This table collects minimum direct gap and formation energy for 9 crystals of space group C2/m, all obtained from PBE calculations in GPAW.

```
crystal      minimum direct gap (eV)  formation energy (eV/atom)
TlBiSeS                          0.4                       −0.43
GePb5Se2S4                       0.3                       −0.47
Pb3SeS2                          0.4                       −0.55
KPS3                             1.9                       −0.68
LiAg3Cl4                         1.5                       −0.78
Mg3Zn2Cd3S8                      1.0                       −0.84
Sr2ZrPbO6                        2.1                       −2.50
HfSi3O8                          3.4                       −2.63
Sr2TaInO6                        3.8                       −2.66
```

The formation energy ranges from −2.66 eV/atom for Sr2TaInO6 to −0.43 eV/atom for TlBiSeS. Sorting by minimum direct gap shows a tendency: a larger minimum direct gap is usually paired with a lower formation energy. KPS3 departs from the tendency relative to Mg3Zn2Cd3S8: a larger minimum direct gap (1.9 eV against 1.0 eV) with a higher formation energy (−0.68 eV/atom against −0.84 eV/atom).